This page collects calculated density of states near the Fermi level and maximum atomic spin moment for 9 crystals that contain bismuth. The calculations used LDA in CP2K. We did not relax the structures again here. They had already been relaxed with PBE. Mean atomic masses were not calculated. They were taken from the formulas.

```
crystal           DOS within 0.2 eV of the Fermi level (states/eV per atom)  mean atomic mass (u)  max. spin moment of an atom (μB)
TiFe2BiO6 (R3)                                                         0.85                 46.45                              3.79
Mn3Ni3BiP2 (P-6)                                                       0.76                 67.98                              3.26
MnSnBi2O6 (Cm)                                                         0.11                 68.76                              4.49
FeSnBi2O6 (Cm)                                                         0.35                 68.85                              3.80
Cr6GaBi (P-6m2)                                                        1.13                 73.83                              0.32
Mn6GaBi (P-6m2)                                                        1.05                 76.04                              2.31
Co4GeBi (P-6m2)                                                        1.21                 86.22                              0.00
TiMnBiAs (P3m1)                                                        0.73                 96.68                              3.72
VMnBi2 (P-3m1)                                                         0.97                130.96                              3.93
```

In this table, the density of states near the Fermi level tends to drop as the maximum atomic spin moment rises. An example against the trend: VMnBi2 has a maximum atomic spin moment of 3.93 μB, TiMnBiAs one of 3.72 μB. The density of states near the Fermi level of VMnBi2 is 0.97 states/eV per atom, which is higher than 0.73 states/eV per atom for TiMnBiAs.